Scope: 13 crystals that contain ruthenium. Quantities: minimum optical phonon frequency and maximum zone-centre phonon frequency without LO shift. All were calculated with PBE in the unnamed plane-wave code.

```
crystal	min. optical phonon at Γ (cm⁻¹)	max. phonon at Γ, no LO shift (cm⁻¹)
Pt3Ru5 (Pmm2)	69	216
PtRu5 (P-6m2)	69	260
CoRuSi4 (P4/mmm)	134	370
Al6CoNi3Ru2 (Cmmm)	109	390
Ru2SiGe (P2_1)	131	413
Lu2Ru3Si5 (Ibam)	-65	459
RuP2 (Pnnm)	188	493
HfRuN2 (P-6m2)	-432	579
Sc2Ni3Ru3C2 (P-4m2)	64	633
TiRuPb2O6 (P4/mmm)	-86	645
NbRuO4 (Cmmm)	-156	662
NbRuPb2O6 (P4/mmm)	-67	692
La2AlRuO6 (I4/m)	-105	723
```

The maximum zone-centre phonon frequency without LO shift of La2AlRuO6 is the highest in the set (723 cm⁻¹). The maximum zone-centre phonon frequency without LO shift of Pt3Ru5 is the lowest (216 cm⁻¹). The trend is negative. Crystals whose minimum optical phonon frequency is higher usually show a lower maximum zone-centre phonon frequency without LO shift. RuP2 and Pt3Ru5 go against this. RuP2 has the higher minimum optical phonon frequency (188 cm⁻¹ against 69 cm⁻¹), yet its maximum zone-centre phonon frequency without LO shift is higher: 493 cm⁻¹ against 216 cm⁻¹. The same kind of exception occurs for NbRuPb2O6 and HfRuN2. NbRuPb2O6 has the higher minimum optical phonon frequency, -67 cm⁻¹ compared with -432 cm⁻¹. Its maximum zone-centre phonon frequency without LO shift, however, is higher, 692 cm⁻¹ compared with 579 cm⁻¹. Mean maximum zone-centre phonon frequency without LO shift: 680 cm⁻¹ for the 4 crystals that contain oxygen, 424 cm⁻¹ for the rest.

Some frequencies in the table may be negative. These stand for imaginary modes, and the structure is then not stable in this form. Some of these crystals exist only on paper. Calculations like these do not show which ones can be made.